This table gives Fermi velocity and density of states near the Fermi level for 6 crystals of three elements. The values are not measured. They were calculated with PBEsol, using PySCF 2.15.1. The structures used here are not relaxed with the same method. They were relaxed earlier with LDA.

| crystal | mean Fermi velocity (×10⁵ m/s) | DOS within 0.2 eV of the Fermi level (states/eV per atom) |
|---|---|---|
| ErNiSb (half-Heusler) | 0.31 | 5.6 |
| DyNiSb (half-Heusler) | 0.41 | 2.5 |
| CuHgO2 (P3m1) | 2.08 | 0.7 |
| ZnCuO2 (P3m1) | 2.39 | 0.6 |
| SiGePb2 (R3m) | 8.67 | 0.5 |
| SiGeSn2 (R3m) | 4.74 | 0.2 |

The Fermi velocity and the density of states near the Fermi level tend to move in opposite directions: a higher Fermi velocity usually goes with a lower density of states near the Fermi level. SiGePb2 and SiGeSn2 do not follow this tendency. SiGePb2 has the higher Fermi velocity (8.67 ×10⁵ m/s against 4.74 ×10⁵ m/s), but its density of states near the Fermi level is higher (0.5 states/eV per atom against 0.2 states/eV per atom). The highest Fermi velocity in the table belongs to SiGePb2 (8.67 ×10⁵ m/s), and the lowest to ErNiSb (0.31 ×10⁵ m/s).